# Minimum direct gap, density and lattice parameter a for crystals of space group I-42d

Calculations with RPBE in SIESTA gave the minimum direct gap, density and lattice parameter a shown here. The table contains 7 crystals of space group I-42d.

| crystal | minimum direct gap (eV) | density (g/cm³) | a (Å) |
|---|---|---|---|
| AuBS2 | 1.8 | 6.71 | 5.483 |
| SnO2 | 2.3 | 3.64 | 5.776 |
| AgBS2 | 2.5 | 4.48 | 5.598 |
| LiBS2 | 2.7 | 2.20 | 5.444 |
| GeO2 | 3.7 | 3.42 | 5.137 |
| SiO2 | 6.2 | 2.26 | 4.889 |
| CO2 | 8.0 | 3.04 | 3.997 |

The largest lattice parameter a in the table belongs to SnO2, at 5.776 Å. The smallest belongs to CO2, at 3.997 Å. In most cases, the crystal with the larger minimum direct gap has the smaller lattice parameter a. Some pairs break this pattern. Against the trend, the lattice parameter a of SnO2 is larger than that of AuBS2, at 5.776 Å against 5.483 Å. This holds although the minimum direct gap of SnO2 is larger, at 2.3 eV against 1.8 eV. For the 3 crystals that contain sulfur, the lattice parameter a averages 5.508 Å. For all others it averages 4.950 Å.